### Crystals that contain zirconium: volume per atom and shear modulus

We calculated the volume per atom and shear modulus of 17 crystals that contain zirconium. The method was r2SCAN+D3(BJ), and the program was the unnamed code.

```json
[
  {"crystal": "ZrTe2 (Pa-3)", "volume per atom (Å³)": 30.09, "shear modulus (GPa)": 25.12},
  {"crystal": "ZrTeSe (P-3m1)", "volume per atom (Å³)": 28.14, "shear modulus (GPa)": 20.82},
  {"crystal": "ZrSe2 (I4_1/amd)", "volume per atom (Å³)": 26.23, "shear modulus (GPa)": 33.66},
  {"crystal": "ZrHf2Te2S4 (C2/m)", "volume per atom (Å³)": 26.23, "shear modulus (GPa)": 19.70},
  {"crystal": "ZrSe2 (CdI2 type)", "volume per atom (Å³)": 25.53, "shear modulus (GPa)": 24.06},
  {"crystal": "Zr3Se5S (Cm)", "volume per atom (Å³)": 25.10, "shear modulus (GPa)": 24.05},
  {"crystal": "ZrHf2TeSeS4 (Cm)", "volume per atom (Å³)": 25.02, "shear modulus (GPa)": 21.88},
  {"crystal": "ZrHf2Se5S (Cm)", "volume per atom (Å³)": 24.90, "shear modulus (GPa)": 24.46},
  {"crystal": "ZrHf2Se2S4 (C2/m)", "volume per atom (Å³)": 23.57, "shear modulus (GPa)": 24.97},
  {"crystal": "ZrSe2 (P2_1/c)", "volume per atom (Å³)": 23.23, "shear modulus (GPa)": 35.15},
  {"crystal": "ZrSe2 (Pca2_1)", "volume per atom (Å³)": 22.96, "shear modulus (GPa)": 37.26},
  {"crystal": "ZrHf2PtS8 (P-1)", "volume per atom (Å³)": 21.60, "shear modulus (GPa)": 24.54},
  {"crystal": "SrZrTeO2 (P4/mmm)", "volume per atom (Å³)": 21.06, "shear modulus (GPa)": 51.13},
  {"crystal": "Lu2Zr2O7 (Fd-3m)", "volume per atom (Å³)": 12.67, "shear modulus (GPa)": 97.59},
  {"crystal": "ZrHfTiGeO8 (P2)", "volume per atom (Å³)": 12.43, "shear modulus (GPa)": 55.01},
  {"crystal": "Sc2Zr2O7 (Fd-3m)", "volume per atom (Å³)": 11.96, "shear modulus (GPa)": 87.73},
  {"crystal": "ZrGeO4 (Cmmm)", "volume per atom (Å³)": 11.04, "shear modulus (GPa)": 116.36}
]
```

The shear modulus of ZrGeO4 is the highest in this set, at 116.36 GPa. At the other end, ZrHf2Te2S4 has a shear modulus of 19.70 GPa. There is an inverse tendency between shear modulus and volume per atom. Crystals with a higher shear modulus mostly show a smaller volume per atom. An example against the trend is ZrTe2. Its shear modulus of 25.12 GPa exceeds the 21.88 GPa of ZrHf2TeSeS4. Its volume per atom of 30.09 Å³ is nonetheless larger than that of ZrHf2TeSeS4, which is 25.02 Å³. Averaged over the 5 crystals that contain oxygen, the shear modulus is 81.56 GPa. Averaged over the rest, it is 26.31 GPa.